### Mean nearest-neighbour distance, Poisson's ratio and formation energy of crystals of space group P-1

The table below lists 9 crystals of space group P-1 with their mean nearest-neighbour distance, Poisson's ratio and formation energy, all of them calculated with PET-MAD-S 1.6+D3(BJ) in UPET.

| crystal | mean nearest-neighbour distance (Å) | Poisson's ratio | formation energy (eV/atom) |
|---|---|---|---|
| Bi6Te3Se4S2 | 2.87 | 0.2754 | -0.3664 |
| HgH4C3Br2N | 1.52 | 0.3060 | -0.2693 |
| Re3S4Cl | 2.38 | 0.2379 | -0.7708 |
| Cd3Br2Cl4 | 2.66 | 0.2850 | -1.3604 |
| HgH4C3NCl2 | 1.49 | 0.3367 | -0.2998 |
| Hg4Se3S | 2.45 | 0.3001 | -0.2472 |
| HgH4C3I2N | 1.56 | 0.3086 | -0.2227 |
| HgH4C3NF2 | 1.44 | 0.3455 | -0.5037 |
| SnAs2H22C16Br6F2 | 1.39 | 0.3057 | -0.2770 |

If you sort by mean nearest-neighbour distance, the Poisson's ratios tend to drop as you go, so a larger mean nearest-neighbour distance mostly goes with a lower Poisson's ratio. An exception is Cd3Br2Cl4: its mean nearest-neighbour distance is larger than that of Re3S4Cl (2.66 Å against 2.38 Å), yet its Poisson's ratio is higher (0.2850 against 0.2379). Another exception shows up when you put HgH4C3NCl2 next to SnAs2H22C16Br6F2. The mean nearest-neighbour distance of HgH4C3NCl2 is larger, 1.49 Å to 1.39 Å, while its Poisson's ratio is higher, 0.3367 to 0.3057.